The electron mean free path at 300 K, Poisson's ratio and elastic constant C13 of the 10 crystals of space group I4/mmm that contain nitrogen in the following table are calculated values, obtained with PBEsol as implemented in the unnamed plane-wave code.

```
crystal    electron mean free path at 300 K (nm)  Poisson's ratio  C13 (GPa)
Hf4CN2                                       3.9             0.27        122
Ti4CN2                                       3.3             0.26        121
ZrHf3N4                                      6.1             0.26        115
ZrHf2TiN4                                    3.9             0.25        115
Zr4CN3                                       7.5             0.23        108
Hf4CN3                                       8.1             0.23        108
Zr3CN2                                       8.4             0.22        111
Zr3C2N                                      10.0             0.20        109
Ti3C2N                                       9.0             0.20        128
Hf3C2N                                      11.8             0.19        108
```

The electron mean free path at 300 K and the Poisson's ratio tend to move in opposite directions: where the electron mean free path at 300 K is longer, the Poisson's ratio is mostly lower. This is not without exceptions. Hf4CN2, whose electron mean free path at 300 K of 3.9 nm is longer than that of Ti4CN2 (3.3 nm), has a Poisson's ratio of 0.27, which is higher than the 0.26 of Ti4CN2. Of all the crystals in the table, Hf3C2N shows the longest electron mean free path at 300 K (11.8 nm) and Ti4CN2 the shortest (3.3 nm).